# Computed minimum direct gaps of crystals that contain oxygen

This log entry collects the minimum direct gaps of 15 crystals that contain oxygen, calculated at the r2SCAN+rVV10 level in VASP. Relaxation of the structures was done separately, with PBEsol, ahead of these runs. For reference, the mean atomic mass is read off the formula rather than calculated.

| crystal | mean atomic mass (u) | minimum direct gap (eV) |
|---|---|---|
| Al3GaO6 (R-3) | 25 | 5.6 |
| TaAlO4 (C2/m) | 45 | 4.9 |
| YTaO4 (C2/c) | 56 | 4.6 |
| ZrHfO4 (Cmmm) | 56 | 4.2 |
| TiO2 (P3_221) | 27 | 3.9 |
| La2SO2 (P-3m1) | 68 | 3.6 |
| Nb2O5 (Pmmn) | 38 | 3.3 |
| ZrTiO4 (P-4m2) | 34 | 2.9 |
| Ca2TaAlO6 (P4/mmm) | 38 | 2.7 |
| NbAlO4 (P-4m2) | 31 | 2.6 |
| Ba3ZrTi2O9 (P4/mmm) | 50 | 2.4 |
| Li2NbBiO6 (R3) | 41 | 2.0 |
| CaSc2ZrO6 (P4/mmm) | 32 | 1.8 |
| BaTiFe2O6 (R3) | 39 | 1.5 |
| TaVO5 (I4mm) | 45 | 0.4 |

The largest minimum direct gap in the table belongs to Al3GaO6 (5.6 eV), the smallest minimum direct gap to TaVO5 (0.4 eV). For this set, minimum direct gap shows no obvious dependence on mean atomic mass.